Below are the elastic constant C33, elastic constant C11 and maximum zone-centre phonon frequency without LO shift of 12 crystals that contain copper. All values come from calculations with PET-MAD-S 1.6 in UPET.

| crystal | C33 (GPa) | C11 (GPa) | max. phonon at Γ, no LO shift (cm⁻¹) |
|---|---|---|---|
| CuBiCl4 (R-3m) | 32.98 | 37.10 | 272.7 |
| Tl5CuSe8 (P-42m) | 39.57 | 40.52 | 195.9 |
| TlCuSeS (P-4) | 76.10 | 76.45 | 289.0 |
| LaCuPCl (R3m) | 76.40 | 50.23 | 409.2 |
| NaCuSnN2 (P-4m2) | 91.79 | 134.57 | 459.0 |
| Al3CuAg (P3m1) | 153.33 | 167.44 | 332.3 |
| Al3Cu3Ag (R3m) | 173.76 | 167.65 | 333.9 |
| Cu2PdH2 (I4/mmm) | 234.37 | 178.82 | 1268.7 |
| NbCu2 (P6_422) | 245.59 | 255.72 | 244.0 |
| CuAgRhIr (P3m1) | 282.03 | 330.13 | 235.1 |
| CuSnPF (P4/mmm) | 320.15 | 96.99 | 397.8 |
| CuPtIrRu (P3m1) | 373.84 | 451.61 | 258.9 |

Crystals with a higher elastic constant C11 tend to have a higher elastic constant C33 as well, though not without exception. Not every pair follows the tendency. Al3Cu3Ag has the higher elastic constant C11 (167.65 GPa, compared with 96.99 GPa for CuSnPF), yet its elastic constant C33 is lower (173.76 GPa, compared with 320.15 GPa). The highest elastic constant C33 belongs to CuPtIrRu, at 373.84 GPa. The lowest elastic constant C33 belongs to CuBiCl4, at 32.98 GPa.